## Density and mean nearest-neighbour distance of crystals that contain oxygen

Below are 9 crystals that contain oxygen. We calculated their density and mean nearest-neighbour distance with PET-OMat-S, using UPET.

```
crystal	structure	density (g/cm³)	mean nearest-neighbour distance (Å)
NaLaHf2O6	I-42m	7.6	2.1752
NaLiTa2O4	P-3m1	9.1	2.1714
Ba2TiSnO6	P4mm	6.3	2.1591
SnO2	I4/m	5.3	2.0852
ZrHfNb2O8	Pmm2	7.2	2.0771
Y2Ru2O7	Fd-3m	6.1	2.0604
Zn3GeO4	Cm	5.1	1.9488
TiV3O8	Imm2	4.4	1.9275
GdVO4	I4_1/amd	5.3	1.8448
```

As a rule, a larger mean nearest-neighbour distance comes with a higher density. There may be exceptions. Compare SnO2 (mean nearest-neighbour distance 2.0852 Å, density 5.3 g/cm³) with Y2Ru2O7 (mean nearest-neighbour distance 2.0604 Å, density 6.1 g/cm³). SnO2 has the larger mean nearest-neighbour distance, yet the lower density. Compare SnO2 and ZrHfNb2O8. The mean nearest-neighbour distance is nearly equal (2.0852 Å and 2.0771 Å). The density, however, is 5.3 g/cm³ and 7.2 g/cm³. The density is highest for NaLiTa2O4 (9.1 g/cm³) and lowest for TiV3O8 (4.4 g/cm³).